Distance to the site's neighbours, substitution energy, density of states near the Fermi level and change in volume per atom across point defects in crystals that contain rhenium

This table covers 6 point defects in crystals that contain rhenium and gives distance to the site's neighbours, substitution energy, density of states near the Fermi level and change in volume per atom for each. The values come from PBE calculations run in VASP.

```
crystal    crystal structure                                                            defect  mean distance to neighbours (Å)  substitution energy (eV)  DOS within 0.4 eV of the Fermi level (states/eV per atom)  change in volume (%)
Al6Re                   Cmcm                                        Sn-doped, cell of 28 atoms                             2.94                       1.1                                                        0.3                 1.654
TiTaRe2              Heusler                                         W-doped, cell of 32 atoms                             2.73                       0.5                                                        0.5                 0.069
Ti2RuRe              Heusler                                         V-doped, cell of 32 atoms                             2.72                       0.7                                                        0.6                 0.190
ReMoTe2S2               Imm2                                        As-doped, cell of 24 atoms                             2.67                       0.5                                                        0.4                -0.805
Na2Re2AsP               P4mm  S-doped, +3% biaxial strain in the (001) plane, cell of 24 atoms                             2.42                       0.4                                                        0.5                -0.194
ReWO6                 P4/mmm                                        Ta-doped, cell of 32 atoms                             1.97                      -1.4                                                        0.1                 1.008
```

The substitution energy ranges from -1.4 eV for Ta-doped ReWO6 to 1.1 eV for Sn-doped Al6Re. Crystals with a higher substitution energy tend to have a larger distance to the site's neighbours. One exception is V-doped Ti2RuRe. Its substitution energy is higher than that of W-doped TiTaRe2, 0.7 eV against 0.5 eV. Yet its distance to the site's neighbours is smaller, 2.72 Å against 2.73 Å. The energies are for neutral defects, with atoms exchanged with the pure elements.